Table of band gap and effective electron mass for crystals that contain scandium

For 9 crystals that contain scandium, PW91 calculations in GPAW yield the band gap and effective electron mass shown in the table. These calculations use structures previously relaxed with PBEsol.

| crystal | structure | band gap (eV) | electron mass (mₑ) |
|---|---|---|---|
| Sc2InN3 | P-3m1 | 1.055 | 0.532 |
| ScInCu2O4 | P312 | 1.306 | 0.623 |
| ScAlCu2O4 | P-3m1 | 1.962 | 0.614 |
| CuScO2 | P6_3/mmc | 2.383 | 1.012 |
| Sc2AlN3 | Imm2 | 2.388 | 0.955 |
| ScAl2BiO6 | R32 | 2.494 | 0.480 |
| ScAl2GaN4 | P3m1 | 3.020 | 0.955 |
| ScAl2GaO6 | R3 | 4.691 | 0.484 |
| LuScSi2O7 | C2 | 4.742 | 2.326 |

The table shows no clear relation between the band gap and the effective electron mass. LuScSi2O7 tops the table in band gap with 4.742 eV. Sc2InN3 sits at the bottom with 1.055 eV. ScAl2GaO6 and LuScSi2O7 agree closely in band gap at 4.691 eV and 4.742 eV, but their effective electron masses of 0.484 mₑ and 2.326 mₑ are clearly apart.